We report the mean nearest-neighbour distance and minimum direct gap of 14 crystals of two elements. The values were obtained from HSE06+D3 calculations in VASP 6.6.1. The column for mean atomic mass is derived from the formula, not from the calculations.

| crystal | mean nearest-neighbour distance (Å) | minimum direct gap (eV) | mean atomic mass (u) |
|---|---|---|---|
| CO2 (Pbcn) | 1.16 | 8.3 | 15 |
| SiS2 (P2_1/c) | 2.12 | 4.5 | 31 |
| GeS2 (P2_1/c) | 2.21 | 3.9 | 46 |
| GaS (R-3m) | 2.33 | 2.7 | 51 |
| Te2C (P4_2/mnm) | 1.90 | 2.4 | 89 |
| HfSe2 (R-3m) | 2.66 | 2.2 | 112 |
| MoS2 (P6_3/mmc) | 2.38 | 2.2 | 53 |
| HfS3 (P2_1/m) | 2.31 | 2.0 | 69 |
| GaSe (R-3m) | 2.45 | 1.8 | 74 |
| GaTe (R-3m) | 2.55 | 1.3 | 99 |
| TiS3 (P2_1/m) | 2.23 | 1.1 | 36 |
| Sb2S3 (P-3m1) | 2.69 | 1.0 | 68 |
| Sb2Te3 (P-3m1) | 3.01 | 0.6 | 125 |
| Sb2Se3 (P-3m1) | 2.81 | 0.6 | 96 |

In most cases, the crystals with the larger mean nearest-neighbour distance have the smaller minimum direct gap. A departure from this pattern appears for HfSe2 and TiS3. The mean nearest-neighbour distance is larger for HfSe2 (2.66 Å) than for TiS3 (2.23 Å), yet the minimum direct gap is larger for HfSe2 (2.2 eV) than for TiS3 (1.1 eV). The mean nearest-neighbour distance is largest for Sb2Te3 and smallest for CO2. Along Sb2S3 2.69 Å, Sb2Se3 2.81 Å, Sb2Te3 3.01 Å, where only one element changes down a group, each step raises the mean nearest-neighbour distance.